Crystals of four elements: maximum zone-centre phonon frequency without LO shift and volume per atom

This table gives calculated values of the maximum zone-centre phonon frequency without LO shift and volume per atom for 12 crystals of four elements, obtained with rigid-ion Morse in LAMMPS.

```
crystal	max. phonon at Γ, no LO shift (cm⁻¹)	volume per atom (Å³)
SrSc2TiO6 (R3)	806.46	12.53
Sr7CaSn8O24 (Pm-3m)	889.52	13.40
Ba3Ti2SnO9 (Cmmm)	696.17	13.22
TiSi2GeO8 (Imm2)	1003.86	9.16
SrTiAl2O6 (P4/mmm)	857.61	10.35
LiAlSn2O6 (P4/mmm)	874.79	12.35
Zr2SiGeO8 (Cmm2)	1011.57	10.78
SiGe2SnO8 (Imm2)	997.57	9.74
SiGeSn2O8 (Cmm2)	942.80	10.35
Sr3TiSnO7 (I4mm)	786.01	13.79
Mg4SiSnO8 (I-4)	839.04	12.69
MgSc2SnO6 (Imm2)	819.51	11.99
```

Sorted by maximum zone-centre phonon frequency without LO shift, the crystals fall roughly into the reverse order by volume per atom. A higher maximum zone-centre phonon frequency without LO shift usually comes with a smaller volume per atom. Sr7CaSn8O24 and MgSc2SnO6 run against this tendency. Although the maximum zone-centre phonon frequency without LO shift of Sr7CaSn8O24 is higher, 889.52 cm⁻¹ as against 819.51 cm⁻¹, its volume per atom (13.40 Å³) is larger than that of MgSc2SnO6 (11.99 Å³). Another exception is Zr2SiGeO8. Its maximum zone-centre phonon frequency without LO shift of 1011.57 cm⁻¹ is higher than the 997.57 cm⁻¹ of SiGe2SnO8, yet its volume per atom, 10.78 Å³, is larger than that of SiGe2SnO8 (9.74 Å³). Zr2SiGeO8 has the highest maximum zone-centre phonon frequency without LO shift in the table (1011.57 cm⁻¹). The lowest maximum zone-centre phonon frequency without LO shift is found for Ba3Ti2SnO9 (696.17 cm⁻¹). The mean maximum zone-centre phonon frequency without LO shift is 988.95 cm⁻¹ for the 4 crystals that contain germanium and 821.14 cm⁻¹ for all others.